Below are the volume per atom, density of states near the Fermi level and net spin moment per atom of 6 crystals of three elements. None of these values is measured: each was calculated with PBEsol, using VASP.

| crystal | structure | volume per atom (Å³) | DOS within 0.2 eV of the Fermi level (states/eV per atom) | net moment per atom (μB) |
|---|---|---|---|---|
| MnGa2Cu | P4/mmm | 12.931 | 0.39 | 0.59 |
| Gd2BiO2 | I4/mmm | 20.236 | 0.14 | 2.78 |
| Mn3Zn4Fe | P4/mmm | 12.551 | 0.64 | 1.32 |
| Fe6CoGe | P4/mmm | 11.165 | 0.81 | 1.86 |
| MnCoS2 | P-3m1 | 12.373 | 0.56 | 0.55 |
| GdRu2Si2 | I4/mmm | 16.426 | 0.54 | 1.42 |

Crystals with a higher density of states near the Fermi level tend to have a smaller volume per atom, although the trend is not perfect. The trend does not hold everywhere. Compare Mn3Zn4Fe and MnCoS2, with a density of states near the Fermi level of 0.64 states/eV per atom and 0.56 states/eV per atom respectively. Although Mn3Zn4Fe has the higher density of states near the Fermi level, its volume per atom of 12.551 Å³ is larger than the 12.373 Å³ found for MnCoS2. Of the crystals in the table, Gd2BiO2 has the largest volume per atom (20.236 Å³) and Fe6CoGe the smallest volume per atom (11.165 Å³).